## Net spin moment per atom, formation energy, lattice parameter c and volume per atom of crystals of space group Pmc2_1 that contain silicon

The table below lists net spin moment per atom, formation energy, lattice parameter c and volume per atom for 6 crystals of space group Pmc2_1 that contain silicon, all calculated with PBE+U in VASP 6.6.1.

| crystal | net moment per atom (μB) | formation energy (eV/atom) | c (Å) | volume per atom (Å³) |
|---|---|---|---|---|
| Gd2PdIrSi2 | 2.403 | -0.940 | 7.08 | 19.08 |
| Eu2Zn3Si | 2.396 | -0.337 | 7.55 | 22.35 |
| Eu4SiGeS8 | 2.000 | -1.699 | 8.75 | 25.07 |
| Mg3FeSi2O8 | 0.286 | -3.001 | 10.40 | 10.87 |
| Mg3NiSi2O8 | 0.143 | -2.951 | 10.25 | 10.58 |
| FeNi3Si2O8 | 0.000 | -2.177 | 10.36 | 10.69 |

In general, a larger lattice parameter c goes with a smaller net spin moment per atom in this table. An exception shows up with Mg3FeSi2O8, whose lattice parameter c of 10.40 Å is larger than that of Mg3NiSi2O8 (10.25 Å). Its net spin moment per atom, 0.286 μB, is nonetheless larger than the 0.143 μB of Mg3NiSi2O8. If you take the 3 crystals that contain oxygen, their net spin moment per atom averages 0.143 μB, while the rest come to 2.266 μB.